## Tantalum vacancies, calculated outward shift of the neighbours and defect formation energy

Below are the calculated outward shift of the neighbours and defect formation energy of 15 tantalum vacancies. All values were obtained with MACE-MPA-0 in MACE 0.3.16.

```
crystal	crystal structure	defect	mean outward shift of neighbours (Å)	defect formation energy (eV)
Ta2AsP	Imm2	Ta vacancy (next to 4 As and 2 P), cell of 35 atoms	-0.09	2.0
TaRu3	Cu3Au type	Ta vacancy, cell of 31 atoms	-0.08	4.4
TaMo2B6	P6/mmm	Ta vacancy, cell of 35 atoms	-0.06	1.9
TaNbCo4	F-43m	Ta vacancy, cell of 23 atoms	-0.05	2.6
TaSi2	P6_422	Ta vacancy, cell of 26 atoms	-0.05	3.4
Ta5Ge3	I4/mcm	Ta vacancy (11-fold site), cell of 31 atoms	-0.04	2.1
TiTaAl6	Cmmm	Ta vacancy, cell of 31 atoms	-0.03	2.2
Ta3Ni2Si	Fd-3m	Ta vacancy, cell of 23 atoms	-0.03	2.6
Ta8Pt	I4/mmm	Ta vacancy (14-fold site), cell of 26 atoms	-0.03	3.0
ScTaMo4	F-43m	Ta vacancy, cell of 23 atoms	0.01	4.2
Ta5NbC3	Cm	Ta vacancy (site 2 of 5), cell of 35 atoms	0.04	4.4
TaNbC2	R-3m	Ta vacancy, cell of 27 atoms	0.08	4.3
TaSiC2	R3m	Ta vacancy, cell of 27 atoms	0.09	4.1
TaInO4	P2/c	Ta vacancy, cell of 23 atoms	0.18	17.4
LuScTa2O8	P2	Ta vacancy (site 1 of 2), cell of 23 atoms	0.26	17.6
```

In most cases, a larger outward shift of the neighbours goes with a higher defect formation energy. The tendency does not hold for the Ta vacancy in TiTaAl6 and the Ta vacancy in TaRu3. Although the Ta vacancy in TiTaAl6 has the larger outward shift of the neighbours, -0.03 Å compared with -0.08 Å, its defect formation energy of 2.2 eV is lower than the 4.4 eV of the Ta vacancy in TaRu3. The Ta vacancy in LuScTa2O8 shows the largest outward shift of the neighbours, 0.26 Å, while the Ta vacancy in Ta2AsP shows the smallest outward shift of the neighbours, -0.09 Å. Only neutral defects are treated, and atoms removed or added are taken from or given to the pure elements.